### Table of calculated mean nearest-neighbour distance, density of states near the Fermi level and work function for films with (001) faces

The following table contains 11 films with (001) faces. For each, the mean nearest-neighbour distance, density of states near the Fermi level and work function were computed with LDA in VASP.

| crystal | crystal structure | film | mean nearest-neighbour distance (Å) | DOS within 0.2 eV of the Fermi level (states/eV per atom) | work function (eV) |
|---|---|---|---|---|---|
| Ru(001) | fcc | 13.1 Å | 2.5998 | 1.3 | 5.265 |
| VW2(001) | – | 13 Å, W at the surface | 2.5571 | 0.7 | 5.054 |
| TiVSi4(001) | – | 8 Å, V at the surface | 2.4415 | 0.7 | 4.318 |
| VReW(001) | – | 13 Å, Re at the surface | 2.5178 | 0.6 | 4.952 |
| Al5Co2(001) | C2/m | 17.8 Å | 2.4202 | 0.5 | 4.270 |
| TiN(001) | rock salt | 14.6 Å | 2.0495 | 0.4 | 3.205 |
| Ti2NbN3(001) | I4/mmm | 19.2 Å | 2.0738 | 0.4 | 3.592 |
| Al(001) | fcc | 12.0 Å | 2.8113 | 0.4 | 4.394 |
| CoNiSi4(001) | C2/m | 6.4 Å | 2.2680 | 0.4 | 5.180 |
| HfN(001) | rock salt | 11.3 Å | 2.1890 | 0.3 | 2.541 |
| Ag2Au(001) | – | 12 Å, Au at the surface | 2.8262 | 0.3 | 5.450 |

No crystal in the table exceeds the mean nearest-neighbour distance of Ag2Au(001), which is 2.8262 Å, and none falls below that of TiN(001), which is 2.0495 Å. There is a general tendency for the mean nearest-neighbour distance to be larger in crystals with a larger work function. Not every pair follows the trend, however. CoNiSi4(001) has a larger work function than Al(001), with 5.180 eV compared with 4.394 eV, but its mean nearest-neighbour distance of 2.2680 Å is smaller than the 2.8113 Å of Al(001).